# Defect formation energy, outward shift of the neighbours and density of states near the Fermi level of point defects in crystals that contain niobium

Calculated quantities: defect formation energy, outward shift of the neighbours and density of states near the Fermi level. Set: 11 point defects in crystals that contain niobium. Method: PBEsol. Program: unnamed code.

| crystal | crystal structure | defect | defect formation energy (eV) | mean outward shift of neighbours (Å) | DOS within 0.4 eV of the Fermi level (states/eV per atom) |
|---|---|---|---|---|---|
| NbWTe4 | – | Te vacancy (next to 1 Nb and 2 W), sheet, cell of 35 atoms | 2.125 | -0.282 | 0.6 |
| Ta4Nb4CN3 | P3m1 | C-on-N antisite (site 3 of 3), cell of 48 atoms | 0.822 | 0.005 | 0.4 |
| Nb15In | Pm-3m | Nb vacancy (site 4 of 4), cell of 31 atoms | 2.736 | -0.026 | 1.1 |
| HfTa2NbC4 | C2/m | Hf vacancy, cell of 31 atoms | 5.737 | 0.031 | 0.3 |
| Ta3Nb3C2N4 | Cm | Ta vacancy (next to 1 C and 5 N), cell of 35 atoms | 2.560 | 0.096 | 0.3 |
| TaNb4Mo5 | P4/mmm | Nb-on-Ta antisite, cell of 40 atoms | 0.136 | -0.002 | 0.7 |
| Ti3NbCN3 | R3m | C vacancy, cell of 31 atoms | 0.955 | 0.069 | 0.4 |
| NbNiGe2 | P4/nmm | Ge vacancy (4-fold site), cell of 31 atoms | 2.856 | -0.155 | 0.6 |
| Nb10Si6C | P-31m | Si vacancy, cell of 33 atoms | 3.712 | -0.024 | 0.5 |
| NbMoN2 | P-6m2 | Mo vacancy, cell of 35 atoms | 0.054 | 0.070 | 0.2 |
| Ba2TiNbO6 | P4/mmm | Ti-on-Ba antisite, cell of 30 atoms | 4.013 | -0.010 | 0.3 |

On the whole, density of states near the Fermi level decreases as outward shift of the neighbours increases. Entries with a larger outward shift of the neighbours mostly show a lower density of states near the Fermi level. The C vacancy in Ti3NbCN3 and the Ti-on-Ba antisite in Ba2TiNbO6 deviate from this tendency. The C vacancy in Ti3NbCN3 has the larger outward shift of the neighbours of the two (0.069 Å against -0.010 Å), yet its density of states near the Fermi level is higher than that of the Ti-on-Ba antisite in Ba2TiNbO6 (0.4 states/eV per atom against 0.3 states/eV per atom). The Nb vacancy in Nb15In and the Te vacancy in NbWTe4 also run counter to the tendency. Of the two, the Nb vacancy in Nb15In has the larger outward shift of the neighbours (-0.026 Å versus -0.282 Å), while its density of states near the Fermi level is higher (1.1 states/eV per atom versus 0.6 states/eV per atom). The 4 crystals that contain nitrogen have a mean outward shift of the neighbours of 0.060 Å. The others have a mean of -0.067 Å. Defect energies are for neutral defects and for atoms exchanged with the pure elements.